8 films with (100) faces were calculated with HSE06@PBE in GPAW. The table gives their electron affinity, minimum direct gap and ionisation energy. The calculations used structures previously relaxed with r2SCAN.

| crystal | crystal structure | film | electron affinity (eV) | minimum direct gap (eV) | ionisation energy (eV) |
|---|---|---|---|---|---|
| AlGa2SbAs2(100) | I-4m2 | 8.2 Å | 3.71 | 1.470 | 5.093 |
| Ga3Sb2P(100) | Imm2 | 8.3 Å | 3.68 | 1.554 | 5.100 |
| RbKS3(100) | Cmc2_1 | 7.4 Å | 2.51 | 2.698 | 5.205 |
| Pb2SeS(100) | P4/nmm | 4.3 Å | 2.99 | 2.367 | 5.230 |
| GaAlAs2(100) | Pmn2_1 | 6.0 Å | 4.66 | 0.945 | 5.609 |
| MgHg2Te3(100) | I-4m2 | 4.6 Å | 3.53 | 2.167 | 5.696 |
| Cd2SeS(100) | Pmn2_1 | 8.6 Å | 4.14 | 2.319 | 6.463 |
| Al4GaP5(100) | Imm2 | 3.9 Å | 3.45 | 3.088 | 6.491 |

The electron affinity and the minimum direct gap tend to move in opposite directions across the table. Cd2SeS(100) and Ga3Sb2P(100) go against this: Cd2SeS(100) has the larger electron affinity (4.14 eV against 3.68 eV), yet its minimum direct gap is larger, 2.319 eV against 1.554 eV. 4 entries contain gallium. Their minimum direct gap averages 1.764 eV, compared with 2.388 eV for the others.